We calculated the densities of states near the Fermi level of 19 crystals of space group R-3m with r2SCAN, using VASP, and collect the results here. We took the structures as relaxed with PBEsol and did not relax them again. Unlike the other columns, the mean atomic mass is taken from the formula rather than calculated.

| crystal | mean atomic mass (u) | DOS within 0.2 eV of the Fermi level (states/eV per atom) |
|---|---|---|
| ZrHfC2 | 73.43 | 0.126 |
| GeSn | 95.67 | 0.150 |
| Zr2Hf2AsC3 | 81.30 | 0.176 |
| Al4CoNiRu2 | 53.46 | 0.190 |
| Ag | 107.87 | 0.259 |
| ZrHfSe4 | 97.60 | 0.267 |
| LiSn2As2 | 78.84 | 0.289 |
| Zr2Mo2C3N | 53.05 | 0.341 |
| TiNbH4 | 24.13 | 0.363 |
| Ga4As3 | 71.95 | 0.374 |
| HfNb3N4 | 64.15 | 0.381 |
| HfTa2Nb2N5 | 79.62 | 0.396 |
| ZrTa2Nb2N5 | 70.90 | 0.405 |
| Pd3Bi2S2 | 114.48 | 0.407 |
| Hg4As | 175.46 | 0.451 |
| Bi2TeSe | 156.13 | 0.510 |
| MnFeCo3Pt3 | 109.10 | 0.705 |
| Fe3Ni2 | 56.98 | 0.908 |
| Ni2Cu2Ir | 87.34 | 0.943 |

Of all the crystals listed, Ni2Cu2Ir has the highest density of states near the Fermi level (0.943 states/eV per atom) and ZrHfC2 the lowest (0.126 states/eV per atom). The mean atomic mass and the density of states near the Fermi level do not show any clear connection across these crystals.